For 16 crystals of space group C2, the table gives the minimum direct gap and effective electron mass as calculated with r2SCAN. The calculations were run in VASP 6.6.1. These values were computed on structures that had already been relaxed with PBEsol. The mean atomic mass needs no calculation of this kind, since it follows from the formula of each crystal.

```
crystal      minimum direct gap (eV)  electron mass (mₑ)  mean atomic mass (u)
LiAl4Ag3O8                     1.880                 0.4                  35.4
Zr2HfO6                        5.130                 0.6                  50.8
LiIn5Te8                       0.862                 0.1                 114.4
LaYSi2O7                       5.422                 0.6                  36.0
ZnIn2Te2Se2                    1.082                 0.1                 101.2
ZrHfSn2Se8                     1.171                 0.6                  94.9
SiSnSe4                        1.310                 0.5                  77.1
SiSnS4                         2.045                 0.8                  45.8
Li4YTaO6                       4.548                 0.9                  32.8
WGe3O8                         1.524                 0.7                  44.1
WSnS5                          0.365                 0.3                  66.1
Si3SnO8                        4.159                 0.7                  27.6
ZrSiO4                         5.443                 0.7                  30.6
LiAl4Cu3O8                     1.739                 0.6                  27.1
YAlSi2O7                       5.652                 0.5                  25.8
Na3LiAl4O8                     4.560                 0.5                  19.5
```

- The smallest minimum direct gap belongs to WSnS5, at 0.365 eV. The largest belongs to YAlSi2O7, at 5.652 eV.
- On the whole, the mean atomic mass tends to be lower where the minimum direct gap is larger.
- Zr2HfO6 and LiAl4Cu3O8 go against this. The minimum direct gap of Zr2HfO6 is larger (5.130 eV against 1.739 eV), but its mean atomic mass is higher than that of LiAl4Cu3O8 (50.8 u against 27.1 u).